Calculations with PBEsol in Quantum ESPRESSO were carried out for 7 crystals that contain tellurium. The table gives the resulting bulk modulus, effective electron mass and electronic permittivity.

| crystal | bulk modulus (GPa) | electron mass (mₑ) | electronic relative permittivity |
|---|---|---|---|
| Ba3PbTe4 (Pm-3m) | 34.0 | 0.16 | 9.214 |
| SrTe (rock salt) | 36.1 | 0.33 | 6.264 |
| MgTe (wurtzite) | 36.3 | 0.17 | 5.641 |
| Sr4TeS3 (Pm-3m) | 46.7 | 0.37 | 5.246 |
| Na3CaYTe4 (P-43m) | 27.8 | 0.84 | 4.988 |
| Cs2HgTe2 (Pbam) | 10.7 | 0.35 | 4.886 |
| NaLi3Te2 (Pn-3m) | 25.0 | 0.37 | 4.850 |

There is a general tendency for the electronic permittivity to be lower in crystals whose effective electron mass is larger. The tendency does not hold for Sr4TeS3 and Cs2HgTe2. Although the effective electron mass of Sr4TeS3 is larger (0.37 mₑ, compared with 0.35 mₑ), its electronic permittivity of 5.246 is higher than the 4.886 of Cs2HgTe2. The largest effective electron mass in the table belongs to Na3CaYTe4, at 0.84 mₑ. The smallest belongs to Ba3PbTe4, at 0.16 mₑ.